Minimum direct gap and electron affinity for films with (11-20) faces that contain nitrogen

The table lists minimum direct gap and electron affinity for 7 films with (11-20) faces that contain nitrogen. I calculated all values with PBE+D3(BJ) in Quantum ESPRESSO. I relaxed all crystal structures with PBE before these calculations.

```
crystal	crystal structure	film	minimum direct gap (eV)	electron affinity (eV)
ZnSnN2(11-20)	R3m	6.8 Å	0.304	5.0
GaInAsN(11-20)	–	8 Å, As at the surface	0.541	4.6
Ga2In2SbAsN2(11-20)	–	8 Å, Sb at the surface	0.429	4.4
Al2Ga2SbP2N(11-20)	–	8 Å, N at the surface	1.309	3.9
AlGaPN(11-20)	P3m1	7.0 Å	1.463	3.8
MgSiN2(11-20)	R3m	9.3 Å	1.585	3.2
CsLaNF(11-20)	R3m	7.7 Å	0.726	1.2
```

Of all entries, ZnSnN2(11-20) has the largest electron affinity (5.0 eV) and CsLaNF(11-20) the smallest (1.2 eV). The electron affinity and the minimum direct gap tend to move in opposite directions here. Compare AlGaPN(11-20) and CsLaNF(11-20). The electron affinity of AlGaPN(11-20) is larger (3.8 eV against 1.2 eV), but its minimum direct gap, 1.463 eV, is larger than that of CsLaNF(11-20), 0.726 eV.